## Computed density of states near the Fermi level and formation energy across crystals of space group R3m

Below are the density of states near the Fermi level and formation energy of 6 crystals of space group R3m. All values come from PBEsol calculations run in VASP 6.6.1.

| crystal | DOS within 0.2 eV of the Fermi level (states/eV per atom) | formation energy (eV/atom) |
|---|---|---|
| NaCoTeO | 0.687 | −0.6069 |
| NbSiC2 | 0.459 | 0.1220 |
| ZrTi2Cr2N5 | 0.422 | −1.3466 |
| Hf3GeSnC3 | 0.248 | 0.1049 |
| Ge3C | 0.156 | 0.5704 |
| AlB4Sb5 | 0.134 | 0.3878 |

Ranked by formation energy, Ge3C stands at the top with 0.5704 eV/atom and ZrTi2Cr2N5 at the bottom with −1.3466 eV/atom. Crystals with a higher formation energy mostly have a lower density of states near the Fermi level, though not in every case. For NaCoTeO and ZrTi2Cr2N5, things go the other way: NaCoTeO leads in formation energy with −0.6069 eV/atom against −1.3466 eV/atom, but its density of states near the Fermi level is higher, at 0.687 states/eV per atom compared with 0.422 states/eV per atom. Of the crystals listed, 3 contain carbon. Their mean formation energy is 0.2658 eV/atom, while the remaining ones average −0.5219 eV/atom.

Calculations of this kind do not show whether all of these crystals can be made, and some exist only on paper.